Electron affinity, band gap and ionisation energy of films with (001) faces

Here we look at 12 films with (001) faces. Their electron affinity, band gap and ionisation energy, given in the table, come from calculations with LAK carried out in VASP 6.6.1. Before these calculations, the structures were relaxed with r2SCAN, a different method.

```
crystal	crystal structure	film	electron affinity (eV)	band gap (eV)	ionisation energy (eV)
Li4HN(001)	I4_1/a	4.9 Å	1.484	1.09	2.578
BaO2(001)	I4/mmm	16.9 Å	1.799	2.90	4.698
BaCl2(001)	Pnma	4.7 Å	1.927	6.31	8.237
YN(001)	rock salt	9.7 Å	2.546	0.86	3.409
Ge(001)	diamond	8.5 Å, H-capped	3.087	1.88	4.966
KSbS2(001)	C2/c	5.8 Å	3.209	1.79	4.999
Pb3TeSe2(001)	Immm	13.2 Å	3.450	1.32	4.766
SnSe(001)	rock salt	9.0 Å	3.501	0.54	4.036
TiO2(001)	Pnma	18.0 Å	3.751	3.20	6.949
Si(001)	Ia-3	13.3 Å, H-capped	3.916	0.56	4.473
PtSnSe(001)	P2_13	6.4 Å	4.461	0.94	5.400
SnO2(001)	Fd-3m	11.2 Å	4.875	1.65	6.529
```

- The ionisation energy and the band gap tend to rise together: where the ionisation energy is higher, the band gap is usually larger too.
- PtSnSe(001) and BaO2(001) go against this tendency. PtSnSe(001) has the higher ionisation energy (5.400 eV against 4.698 eV), yet its band gap is smaller: 0.94 eV against 2.90 eV.
- The ionisation energy is highest for BaCl2(001), at 8.237 eV, and lowest for Li4HN(001), at 2.578 eV.